Calculated ionisation energy and band gap for films with (110) faces

Here are 14 films with (110) faces, and for each one we've got the ionisation energy and band gap, computed with r2SCAN using GPAW.

```
crystal        crystal structure              film  ionisation energy (eV)  band gap (eV)
Nb2O5(110)                  C2/m             7.3 Å                     7.1            3.1
GeO2(110)                  I-42d             5.4 Å                     8.4            3.0
SiC(110)             zinc blende   6.2 Å, H-capped                     5.3            2.9
Ba2YTaO6(110)              Fm-3m             8.9 Å                     5.4            2.6
Zn2CdS3(110)              Cmc2_1            11.7 Å                     6.3            2.6
CdSe(110)            zinc blende             4.3 Å                     6.0            2.2
ZnTe(110)            zinc blende            17.5 Å                     5.4            2.1
SnC(110)             zinc blende  10.8 Å, H-capped                     4.6            1.9
CaC2(110)                 I4/mmm             8.1 Å                     5.1            1.9
SiGe(110)            zinc blende   5.9 Å, H-capped                     4.8            1.8
AlAs(110)            zinc blende            14.1 Å                     5.6            1.2
Cs2Te3(110)               Cmc2_1            13.7 Å                     4.1            1.0
Ge(110)                     Ia-3   7.4 Å, H-capped                     4.6            0.8
ScInN2(110)               P4/mmm             4.6 Å                     3.8            0.2
```

Of all the crystals listed, Nb2O5(110) comes out with the largest band gap, 3.1 eV, while ScInN2(110) has the smallest, 0.2 eV. Roughly speaking, crystals with a larger band gap tend to have a higher ionisation energy too. SiC(110) and CdSe(110) don't follow the trend. The band gap of SiC(110) is 2.9 eV, that of CdSe(110) 2.2 eV, yet SiC(110) has the lower ionisation energy: 5.3 eV against 6.0 eV. The 3 crystals that contain oxygen have a mean band gap of 2.9 eV, the rest 1.7 eV.